## Crystals of space group P6_3/mmc compared by densities

For 7 crystals of space group P6_3/mmc, the densities listed here come from calculations with SCAN, carried out in GPAW 26.7.0. One column stands apart: the mean atomic mass is read off the formula, not obtained from the calculations.

```
crystal,density (g/cm³),mean atomic mass (u)
Li3Bi,4.52,57.45
RbF,3.18,52.23
Li3Sb,3.01,35.65
ScN,3.67,29.48
Al,2.76,26.98
Li3As,2.48,23.94
Li3P,1.47,12.95
```

Li3P has the lowest density in the table (1.47 g/cm³), and Li3Bi the highest (4.52 g/cm³). There is a general trend linking the two properties. Crystals whose mean atomic mass is higher mostly have a density that is higher too. Not every crystal follows suit. Although RbF exceeds ScN in mean atomic mass, with 52.23 u against 29.48 u, its density of 3.18 g/cm³ is lower than that of ScN, which is 3.67 g/cm³. At first sight it seems odd that RbF is the less dense of the two, since its atoms are heavier than those of ScN. The explanation lies in space: each atom of RbF takes up 27.27 Å³ on average, against 13.35 Å³ for ScN, and that more than offsets the extra mass. The series Li3P 1.47 g/cm³, Li3As 2.48 g/cm³, Li3Sb 3.01 g/cm³, Li3Bi 4.52 g/cm³ shows how the density increases step by step as one element is swapped for its heavier group neighbours.